### Crystals that contain sulfur: density and Young's modulus

Here the density and Young's modulus of 15 crystals that contain sulfur are shown. Each value was calculated in CP2K, with LDA as the method.

| crystal | structure | density (g/cm³) | Young's modulus (GPa) |
|---|---|---|---|
| ZnS | zinc blende | 4.33 | 97.98 |
| GeSnS2 | P4/mmm | 5.07 | 96.07 |
| SnPb3S4 | Cmmm | 7.48 | 92.48 |
| Mo2TeSe2S | R3m | 7.01 | 90.51 |
| SnPb2TeS2 | C2/m | 7.57 | 81.13 |
| Zn2TeS | R3m | 5.27 | 77.84 |
| BiSb3S6 | R3m | 5.50 | 77.59 |
| Zn2CdSeS2 | I-4m2 | 4.96 | 73.74 |
| GeS2 | Pa-3 | 4.40 | 67.53 |
| Bi2Sb2Te3S3 | R3m | 6.83 | 65.94 |
| CdPb2Te2S | P-3m1 | 8.17 | 64.31 |
| ZnHgS2 | P6_3mc | 6.36 | 64.07 |
| SnSeS | P-3m1 | 5.53 | 58.54 |
| TiSiS4 | P-4m2 | 2.75 | 45.90 |
| Cd2HgTe2S | Imm2 | 6.49 | 40.56 |

The lowest density in this set, 2.75 g/cm³, belongs to TiSiS4, and the highest density, 8.17 g/cm³, belongs to CdPb2Te2S. The Young's modulus does not follow the density in any clear way for the crystals listed here. If only the 3 crystals that contain lead are considered, a mean density of 7.74 g/cm³ is obtained, compared with 5.38 g/cm³ for the remaining crystals.